Runs in GPAW 26.7.0 with PBE+D3(BJ) gave the mean nearest-neighbour distance and formation energy of the 19 crystals that contain tellurium listed in the table. The mean atomic mass in the table was not calculated in these runs. It follows from the formula.

| crystal | mean atomic mass (u) | mean nearest-neighbour distance (Å) | formation energy (eV/atom) |
|---|---|---|---|
| V2Pt2TeS7 (P3m1) | 70.34 | 2.423 | −0.4330 |
| Mn4Te3Se (P4mm) | 85.19 | 2.487 | −0.1030 |
| VMoTe2Se2 (P3m1) | 93.34 | 2.568 | −0.4763 |
| GaInTeSe (Pm) | 97.78 | 2.588 | −0.3817 |
| W4As3Te2Br3 (Pm) | 121.25 | 2.602 | 0.0251 |
| BeHg2Te3 (P3m1) | 132.17 | 2.621 | −0.0901 |
| AlGa2InTe4 (P3m1) | 98.96 | 2.635 | −0.2864 |
| AlAuTeSe (Pmm2) | 107.63 | 2.654 | −0.2122 |
| VSnTe2S2 (P-6m2) | 81.50 | 2.659 | −0.2953 |
| TaWTe2Se2 (P-6m2) | 129.66 | 2.668 | −0.3781 |
| In4Te3S3 (P2/m) | 93.83 | 2.684 | −0.3971 |
| In8Te3Se3S2 (P3m1) | 100.15 | 2.693 | −0.4098 |
| Hf5Te3Se7 (P3m1) | 121.87 | 2.708 | −1.1752 |
| PtTe (rock salt) | 161.34 | 2.753 | −0.2048 |
| NbTe2 (P6_3/mmc) | 116.04 | 2.777 | −0.4570 |
| SbAsTe2Se (P2_1/m) | 106.17 | 2.837 | −0.1207 |
| CdPbTe2 (P-6m2) | 143.70 | 2.887 | −0.0842 |
| Bi2Sb4Te7Se2 (C2/m) | 130.41 | 3.003 | −0.1930 |
| Bi7AsTe4 (P3m1) | 170.68 | 3.067 | −0.0696 |

The mean nearest-neighbour distance ranged from 2.423 Å for V2Pt2TeS7 up to 3.067 Å for Bi7AsTe4. In most cases, a crystal with a larger mean nearest-neighbour distance also showed a higher mean atomic mass. Against this tendency, the mean atomic mass of SbAsTe2Se (106.17 u) was lower than that of BeHg2Te3 (132.17 u), even though SbAsTe2Se had the larger mean nearest-neighbour distance (2.837 Å against 2.621 Å). Similar mean nearest-neighbour distance did not mean similar mean atomic mass here. For PtTe and NbTe2 the mean nearest-neighbour distance was 2.753 Å and 2.777 Å, while the mean atomic mass was 161.34 u and 116.04 u.